## Point defects in crystals that contain silicon: computed density of states near the Fermi level, change in volume per atom and distance to the site's neighbours

We calculated the density of states near the Fermi level, change in volume per atom and distance to the site's neighbours of 12 point defects in crystals that contain silicon. The method was PBEsol, and the program was VASP 6.6.1. The results are in the table.

| crystal | crystal structure | defect | DOS within 0.4 eV of the Fermi level (states/eV per atom) | change in volume (%) | mean distance to neighbours (Å) |
|---|---|---|---|---|---|
| Si2GeC | P-4m2 | 25% Bi | 0.26 | 3.78 | 2.64 |
| Y5Si3 | P6_3/mcm | 16.7% Bi | 0.69 | 2.77 | 3.26 |
| TiSi2 | Cmcm | 5% Sb | 0.34 | 2.62 | 2.85 |
| Cr3Si | Pm-3n | In-doped, cell of 32 atoms | 0.70 | 2.34 | 2.60 |
| Si3C2 | R3m | 6.25% B | 0.18 | 1.04 | 1.64 |
| WSiGe | P4/mmm | 25% Zn | 0.32 | 0.99 | 2.67 |
| ZrHfCo4Si4 | P4/mmm | 12.5% Ge | 0.58 | 0.93 | 2.29 |
| Co3NiSi8 | Pm-3m | Zn-doped, cell of 24 atoms | 0.36 | 0.93 | 2.38 |
| Si3Ge4Sn | P3m1 | Bi-doped, cell of 32 atoms | 0.15 | 0.80 | 2.68 |
| CaIn2Si2 | P4mm | 16.7% La | 0.23 | 0.48 | 3.25 |
| HfTiSiGe | Pmmm | 25% Ga | 0.56 | -0.31 | 2.82 |
| Ni2SiGe | P2_1/m | 25% Co | 0.31 | -1.03 | 2.50 |

In-doped Cr3Si had the highest density of states near the Fermi level in the table, 0.70 states/eV per atom. Bi-doped Si3Ge4Sn had the lowest, 0.15 states/eV per atom. Knowing the density of states near the Fermi level did not help to predict the change in volume per atom here. The two were not clearly related.